Crystals that contain arsenic and their calculated elastic constant C13 and volume per atom

In this experiment the elastic constant C13 and volume per atom of 11 crystals that contain arsenic were computed with MACE-MPA-0, and MACE was used for all runs. The table collects the results.

```
crystal	structure	C13 (GPa)	volume per atom (Å³)
CrFeAs	P4/nmm	125	13.09
Li5HfAs2N	P4/mmm	30	14.66
Al4B4As3P5	P3m1	63	16.93
Ga7As3PN3	R3m	49	17.95
ScBAsP	R3m	32	18.38
Ga2AsP	R3m	41	22.20
Mg4As2S	P4/mmm	26	22.22
Ca3TiAs2C	P-6m2	34	22.87
In5As2P2N	R3m	43	25.44
Cd2BiAsTe6	P31m	19	32.81
K6BiAs	P4/mmm	12	37.04
```

The volume per atom and the elastic constant C13 move mostly in opposite directions: a larger volume per atom usually goes with a lower elastic constant C13. In5As2P2N and Li5HfAs2N go against this tendency: In5As2P2N has the larger volume per atom (25.44 Å³ against 14.66 Å³), yet its elastic constant C13 is higher, 43 GPa against 30 GPa. Of all crystals in the table, K6BiAs has the largest volume per atom, at 37.04 Å³, and CrFeAs the smallest, at 13.09 Å³.